For 7 crystals of space group P4/nmm that contain antimony, the table gives the density and lattice parameter a. These are calculated values, obtained with LDA in the unnamed code. Keep in mind that the mean atomic mass is simply worked out from the formula and is not an output of the calculations.

```
crystal	density (g/cm³)	mean atomic mass (u)	a (Å)
GaAuSb	9.52	129	5.1840
CdAuSb	10.02	144	5.0656
AgAuSb	10.89	142	4.6158
LiAuSb	8.57	109	4.5957
MnAuSb	10.72	125	4.5761
CuAuSb	10.97	127	4.5400
AuPdSb	11.76	142	4.5244
```

- Of all entries, GaAuSb has the largest lattice parameter a (5.1840 Å) and AuPdSb has the smallest lattice parameter a (4.5244 Å).
- Looking down the table, you will see that a smaller lattice parameter a mostly comes with a higher density, although not in every case.
- The trend does not hold for CdAuSb compared with LiAuSb. Although CdAuSb has the higher density, 10.02 g/cm³ against 8.57 g/cm³, its lattice parameter a of 5.0656 Å is larger than the 4.5957 Å of LiAuSb.